I used VASP with PBE to calculate the maximum atomic spin moment and gap between filled and empty levels of the 8 point defects in crystals that contain bromine in this table. The geometries come from an earlier relaxation with PBEsol.

```
crystal     crystal structure                                     defect  max. spin moment of an atom (μB)  gap between filled and empty levels (eV)
Ba2CuBrO2                R-3m               Ba vacancy, cell of 23 atoms                              0.26                                      0.11
Rb2IBr                 P4/mmm                 Se-doped, cell of 32 atoms                              0.48                                      0.00
Ba2BrClF2                P4mm                 Se-doped, cell of 24 atoms                              0.48                                      0.31
Cs3RbI2Br2               R-3m                I vacancy, cell of 31 atoms                              0.01                                      0.00
CsBrF4                   Immm  F vacancy (site 1 of 3), cell of 23 atoms                              0.41                                      1.02
Cs6BrCl5                 Cmmm                                     10% Se                              0.48                                      0.00
PbBrF                  P4/nmm                  S-doped, cell of 24 atoms                              0.45                                      0.32
BaSrBrN                   R3m                  C-doped, cell of 28 atoms                              0.31                                      0.31
```

There is no clear tendency linking maximum atomic spin moment and gap between filled and empty levels among these entries. The 3 crystals that contain fluorine have a mean gap between filled and empty levels of 0.55 eV, the others one of 0.08 eV.